**Calculated maximum atomic spin moment and degree of spin polarisation near the Fermi level of crystals of space group Cm**

The table below gives calculated values of the maximum atomic spin moment and degree of spin polarisation near the Fermi level for 6 crystals of space group Cm. All calculations used r2SCAN as implemented in the unnamed plane-wave code. Each structure had been relaxed with PBE before the present calculations.

\begin{tabular}{lrr}
\hline
crystal & max. spin moment of an atom (μB) & degree of spin polarisation (\%) \\
\hline
FeSnBi2O6 & 3.4 & 69.59 \\
Fe2CoNi & 2.9 & 60.55 \\
NiCu2Ru & 0.6 & 47.75 \\
HfFe5Ge2Sn2 & 2.8 & 26.69 \\
MnSnBi2O6 & 3.9 & 26.25 \\
MnFe5Ge2Sn2 & 3.0 & 24.46 \\
\hline
\end{tabular}

Among the crystals listed, the highest degree of spin polarisation near the Fermi level is found for FeSnBi2O6, at 69.59 %, while MnFe5Ge2Sn2 has the lowest, at 24.46 %. The maximum atomic spin moment and the degree of spin polarisation near the Fermi level do not appear to be related in any systematic way here.